For 10 crystals that contain phosphorus, minimum direct gap and effective hole mass were calculated with TPSS in VASP 6.6.1, and the table gives the results. Before these calculations, all structures had been relaxed with PBEsol.

```
crystal          minimum direct gap (eV)  hole mass (mₑ)
YPO4 (P6_222)                        5.9            3.09
BaNi2P2O8 (R-3)                      2.2            5.24
Al3In2P5 (R3m)                       1.8            0.33
GaB3P4 (P-43m)                       0.4            0.25
Ga4As3P (Pmm2)                       0.9            0.15
GaB3P2N2 (P3m1)                      0.6            0.39
InBSbP (R3m)                         0.7            0.16
B3SbAsP (Imm2)                       0.5            0.24
Al3SbAsP (Imm2)                      1.3            0.26
LuPO4 (P6_222)                       5.6            4.02
```

A larger minimum direct gap tends to go with a larger effective hole mass, though not without exceptions. Ga4As3P and GaB3P4 go against this tendency. The minimum direct gap of Ga4As3P is 0.9 eV and that of GaB3P4 is 0.4 eV, but the effective hole mass of Ga4As3P, 0.15 mₑ, is smaller than that of GaB3P4, 0.25 mₑ. The tendency likewise fails for YPO4 against BaNi2P2O8: a larger minimum direct gap (5.9 eV against 2.2 eV) goes with a smaller effective hole mass (3.09 mₑ against 5.24 mₑ). The largest minimum direct gap is that of YPO4, at 5.9 eV, and the smallest is that of GaB3P4, at 0.4 eV. Mean minimum direct gap: 4.6 eV for the 3 crystals that contain oxygen, 0.9 eV for the others.

Not all of these crystals are necessarily possible to make, which these calculations cannot show, and some exist only on paper.